### Sheets that contain selenium: calculated band gap and electron affinity

Using GPAW, I obtained the band gap and electron affinity of 9 sheets that contain selenium at the PBE level. These calculated values are listed in the table. The crystal structures were relaxed beforehand with PBE+D3(BJ).

```
crystal,form,band gap (eV),electron affinity (eV)
WSe2,single layer,1.642,3.424
W2TeSe3,2 layers,1.018,3.425
MoSe2,2 layers,1.091,3.962
Sb2Se3,single layer,0.854,4.111
HfPt3Se8,single layer,0.614,4.513
ZrSeS,"parallel, Se over Se",0.407,5.303
GeSn2Se6,2 layers,0.356,5.445
ZrSe2,single layer,0.717,5.526
TiSeS,single layer,0.469,5.689
```

Of the crystals in the table, WSe2 has the largest band gap, 1.642 eV, and GeSn2Se6 has the smallest, 0.356 eV. Crystals with a larger band gap tend to have a smaller electron affinity, although the trend is not strict. I find a departure from this tendency in ZrSe2 and ZrSeS. The band gap is 0.717 eV for ZrSe2 and 0.407 eV for ZrSeS, so it is larger for ZrSe2, yet the electron affinity of ZrSe2, 5.526 eV, is larger than the 5.303 eV of ZrSeS. A further exception is found for TiSeS and GeSn2Se6: TiSeS has the larger band gap (0.469 eV against 0.356 eV), yet its electron affinity of 5.689 eV is larger than the 5.445 eV of GeSn2Se6.